For 18 crystals that contain sulfur, the transverse speed of sound and volume per atom were calculated with PBEsol in the unnamed plane-wave code and are given in the table.

| crystal | structure | transverse speed of sound (km/s) | volume per atom (Å³) |
|---|---|---|---|
| Lu2SO2 | Ima2 | 2.5 | 16.0 |
| ZnCu2GeS4 | I-42m | 2.8 | 18.2 |
| Cu2PS4 | I-42m | 2.1 | 18.6 |
| Al2CuAgS4 | I-4 | 2.7 | 19.3 |
| Ca3VS4 | Pm-3m | 3.9 | 20.4 |
| Ga2GeS | I-42d | 2.7 | 21.9 |
| ZnAg2GeSe2S2 | Fmm2 | 1.9 | 22.5 |
| Li2In2SeS3 | C2 | 2.0 | 23.2 |
| Mg2Cd4SeS5 | P3m1 | 2.0 | 24.5 |
| Sn3PbSeS3 | P4/mmm | 2.3 | 24.9 |
| AlGa3Te2S4 | Cm | 2.2 | 25.1 |
| MgCdSeS | P3m1 | 2.0 | 25.3 |
| Cd4Hg2SeS5 | P3m1 | 1.7 | 25.5 |
| CdHg2SeS2 | Cmc2_1 | 1.5 | 26.2 |
| Cd5HgSe3S3 | P3m1 | 1.7 | 26.5 |
| Cd6Se5S | P31m | 1.7 | 27.5 |
| Cs3LaLu2S6 | C2/m | 2.2 | 28.3 |
| Cd3HgTe2SeS | Cm | 1.5 | 30.2 |

The transverse speed of sound mostly decreases as the volume per atom increases. An exception is Cs3LaLu2S6: its volume per atom is larger than that of ZnAg2GeSe2S2 (28.3 Å³ against 22.5 Å³), yet its transverse speed of sound is higher (2.2 km/s against 1.9 km/s). The volume per atom ranges from 16.0 Å³ for Lu2SO2 to 30.2 Å³ for Cd3HgTe2SeS. For the 3 crystals that contain copper, the volume per atom averages 18.7 Å³. The remaining crystals average 24.5 Å³.